### Calculated surface energy, electron affinity and band gap of films that contain niobium

The following table reports calculated surface energy, electron affinity and band gap for 15 films that contain niobium. The calculations were made with PBE, and Quantum ESPRESSO was used throughout.

```
crystal	crystal structure	film	surface energy (J/m²)	electron affinity (eV)	band gap (eV)
NbP(110)	I4_1md	8.3 Å	2.171	3.95	0.0
NaNbS2(10-10)	P6_3/mmc	5.9 Å	1.129	4.03	0.2
LiNbO2(11-20)	P6_3/mmc	7.3 Å	2.126	2.69	0.4
LiNbS3(11-20)	R3c	12.6 Å	0.265	5.16	0.9
LaNbSi2O8(100)	I-4m2	3.5 Å	0.702	5.39	1.3
Nb2O5(100)	C2/m	19.4 Å	0.612	4.37	1.5
NbNO(110)	I4_1md	7.0 Å	1.331	4.47	1.8
Li2NbSbO6(11-20)	R-3	7.8 Å	1.140	4.97	2.1
Ba2LaNbO6(010)	C2/m	9.2 Å	1.029	2.91	2.1
Ba2YNbO6(110)	Fm-3m	6.0 Å	1.121	2.76	2.2
NbBiO4(010)	P2/c	11.5 Å	0.370	4.43	2.6
NbBO4(110)	I4_1/amd	6.7 Å	1.216	5.15	2.7
YNbO4(110)	C2/c	14.4 Å	1.007	1.93	3.6
ScNbO4(001)	I4_1/a	5.3 Å	0.557	3.38	3.7
LuNbO4(001)	P2/c	5.2 Å	0.787	3.48	3.9
```

For the crystals listed, knowledge of the electron affinity gives little indication of the band gap. The values of electron affinity lie between 1.93 eV, found for YNbO4(110), and 5.39 eV, found for LaNbSi2O8(100). With respect to electron affinity, LiNbS3(11-20) and NbBO4(110) are almost alike, at 5.16 eV and 5.15 eV. With respect to band gap, they are not: 0.9 eV against 2.7 eV.